# Crystals that contain niobium: Young's modulus, transverse speed of sound, minimum optical phonon frequency and elastic constant C11

This table holds calculated Young's modulus, transverse speed of sound, minimum optical phonon frequency and elastic constant C11 for 16 crystals that contain niobium. The calculations used SevenNet-0 and were run in SevenNet.

\begin{tabular}{lrrrrr}
\hline
crystal & structure & Young's modulus (GPa) & transverse speed of sound (km/s) & min. optical phonon at Γ (cm⁻¹) & C11 (GPa) \\
\hline
TaNbW2 & P4/mmm & 126.1 & 1.689 & 56 & 310.8 \\
Nb7Cu6 & R-3m & 113.7 & 2.171 & 64 & 209.2 \\
Nb6GaPt & Pm-3 & 129.8 & 2.207 & 98 & 262.9 \\
Nb6GaPb & Pm-3 & 131.6 & 2.261 & 92 & 253.1 \\
Li2NbAsO6 & R3 & 69.3 & 2.473 & 109 & 193.0 \\
Nb4Co7Ge6 & Im-3m & 164.9 & 2.615 & 57 & 288.1 \\
NbAlMoC & P-6m2 & 136.8 & 2.752 & 48 & 238.6 \\
ZrNbO4 & P-4m2 & 123.5 & 2.756 & 101 & 261.2 \\
NbMoSiC & P-6m2 & 155.9 & 2.830 & 76 & 292.5 \\
TaNb3N4 & P-6m2 & 241.6 & 2.995 & 75 & 373.3 \\
Ba2NbInO6 & P4/mmm & 179.9 & 3.332 & -202 & 251.9 \\
NbCr2C3 & P-3m1 & 215.5 & 3.377 & 70 & 444.7 \\
ZrNbCrN3 & I4mm & 257.6 & 3.659 & 73 & 390.7 \\
Zr2NbCN2 & P-3m1 & 269.9 & 3.748 & 105 & 404.7 \\
TiNb2CN2 & P-6m2 & 333.9 & 4.297 & 117 & 454.7 \\
NbSi7C8 & P3m1 & 270.8 & 5.375 & 68 & 360.7 \\
\hline
\end{tabular}

The Young's modulus ranges from 69.3 GPa for Li2NbAsO6 to 333.9 GPa for TiNb2CN2. In most cases, the crystal with the higher Young's modulus also has the higher transverse speed of sound.

Compare TaNbW2 with Li2NbAsO6. The Young's modulus is 126.1 GPa for TaNbW2 and 69.3 GPa for Li2NbAsO6. The transverse speed of sound is 1.689 km/s for TaNbW2 and 2.473 km/s for Li2NbAsO6, so TaNbW2 has the lower transverse speed of sound despite its higher Young's modulus. The mean Young's modulus is 275.8 GPa for crystals that contain nitrogen, of which there are 4. For the rest it is 151.5 GPa. Imaginary phonon frequencies are given as negative numbers in this table. Where one appears, the structure is not stable in this form.